This record gives calculated elastic constant C11, elastic constant C13 and longitudinal speed of sound for 15 crystals that contain copper. The calculations were run in UPET with PET-MAD-S 1.6.

```
crystal     structure  C11 (GPa)  C13 (GPa)  longitudinal speed of sound (km/s)
AlCuSeS           R3m      131.9      24.10                                4.86
SrCaCu2P2       P-3m1      159.4      38.21                                5.49
Tl2CuAgTe4        I-4       52.7      38.62                                3.00
InCuSe2         P-4m2       96.5      50.15                                3.92
Cu2AgSbSe4      I-42m       70.4      52.02                                3.71
MgCu5Se3S3       P3m1      102.4      58.00                                4.58
CaCuN        P6_3/mmc      191.9      60.64                                6.08
Zn2Cu3           R-3m      175.2      70.94                                4.04
Al3Cu4Ag3        P3m1      165.3      71.47                                4.66
CoCuSeO           R3m      165.6      84.99                                5.15
AlCuAgIr         P3m1      262.0      87.88                                4.60
ZrHfCu           I4mm      146.3      90.14                                4.11
Cu3W4          P6/mmm      387.4      99.64                                4.62
Cu2Ir       CdI2 type      358.0     105.83                                4.63
AlCuPt2         I-4m2      230.6     151.79                                4.22
```

Crystals with a higher elastic constant C11 generally had a higher elastic constant C13 as well. The trend did not hold for CaCuN compared with ZrHfCu. Although CaCuN had the higher elastic constant C11 (191.9 GPa versus 146.3 GPa), its elastic constant C13 (60.64 GPa) was lower than that of ZrHfCu (90.14 GPa).